# Calculated transverse speed of sound and minimum optical phonon frequency for crystals of two elements

Below are the transverse speed of sound and minimum optical phonon frequency of 8 crystals of two elements. All values were calculated with PW91 in SIESTA.

```
crystal   structure  transverse speed of sound (km/s)  min. optical phonon at Γ (cm⁻¹)
Cu3Pt    Cu3Au type                             2.012                            122.1
Ta2Cu        P4/mmm                             1.981                             52.8
NiCu3    Cu3Au type                             2.393                            187.6
Mg3P2         P-3m1                             3.535                            168.0
Ge5C3         P-43m                             4.084                            136.7
Cu3Pd    Cu3Au type                             2.260                            152.0
CdSe       wurtzite                             1.653                             27.8
ZnSe       wurtzite                             2.244                             58.9
```

The minimum optical phonon frequency and the transverse speed of sound tend to rise together: a higher minimum optical phonon frequency usually goes with a higher transverse speed of sound. NiCu3 and Ge5C3 break the pattern. The minimum optical phonon frequency is 187.6 cm⁻¹ for NiCu3 and 136.7 cm⁻¹ for Ge5C3, yet the transverse speed of sound of NiCu3, 2.393 km/s, is lower than the 4.084 km/s of Ge5C3. On average, the transverse speed of sound is 2.161 km/s for the 4 crystals that contain copper and 2.879 km/s for the rest.